# Crystals of four elements: calculated Poisson's ratio, Young's modulus, longitudinal speed of sound and maximum zone-centre phonon frequency without LO shift

Using MACE-MPA-0 as implemented in MACE 0.3.16, we computed the Poisson's ratio, Young's modulus, longitudinal speed of sound and maximum zone-centre phonon frequency without LO shift of 10 crystals of four elements. The table below summarizes these values.

```
crystal,structure,Poisson's ratio,Young's modulus (GPa),longitudinal speed of sound (km/s),"max. phonon at Γ, no LO shift (cm⁻¹)"
Cs2AlAuI6,P4/mmm,0.3037,22,2.434,267.6
Cd3TeSeS,Imm2,0.3484,37,3.380,229.2
Rb2LaLuS4,C2/m,0.2427,59,3.983,253.8
Al4SbAs2P,Pmm2,0.3052,89,5.860,383.3
Al4GaAsP4,Cm,0.2974,111,7.109,424.7
HfTi2NiSi4,Pm,0.3466,141,5.943,400.8
TaNb2AlCo8,R3m,0.3557,191,5.732,334.8
TiTaCo5Ru,Pmm2,0.3126,240,5.661,251.5
Ca2AlSbO6,Fm-3m,0.2486,244,7.940,821.0
ZrHfVN3,Imm2,0.2810,318,6.744,750.0
```

As a rule, though not without exceptions, a higher longitudinal speed of sound goes along with a higher Young's modulus in this set. Compare Al4GaAsP4 with TiTaCo5Ru. The longitudinal speed of sound is higher for Al4GaAsP4 (7.109 km/s against 5.661 km/s), but the Young's modulus of Al4GaAsP4 is lower (111 GPa against 240 GPa).